**Computed minimum direct gap and density of selected crystals that contain sulfur**

Below are the minimum direct gap and density of 11 crystals that contain sulfur. None of these values is measured: each was calculated with r2SCAN, using VASP 6.6.1.

```
crystal              minimum direct gap (eV)  density (g/cm³)
Li6SeS2 (I4/mmm)                         3.9             2.12
Zn2BeSe2S (Imm2)                         2.6             4.62
Sc2PbB2S7 (R32)                          2.5             2.52
GaAsS4 (I-4)                             2.5             3.13
MgZn2CdS4 (Amm2)                         2.4             3.79
MgCd5S6 (Cm)                             1.9             4.32
Mg2Cd2Te2SeS (Pmm2)                      1.6             4.45
ZnCd2SeS2 (I-4m2)                        1.5             4.92
InTlS2 (I4/mcm)                          1.2             6.09
Zn5HgSe2S4 (P3m1)                        1.2             5.20
ZnCdHgS3 (P3m1)                          0.9             5.56
```

If the crystals are compared in pairs, the one with the higher density usually has the smaller minimum direct gap. Zn2BeSe2S and MgZn2CdS4 go against this tendency. The density is higher for Zn2BeSe2S (4.62 g/cm³) than for MgZn2CdS4 (3.79 g/cm³), whereas the minimum direct gap of Zn2BeSe2S, 2.6 eV, is larger than that of MgZn2CdS4, 2.4 eV. At the top of the range for minimum direct gap is Li6SeS2, with 3.9 eV. At the bottom is ZnCdHgS3, with 0.9 eV.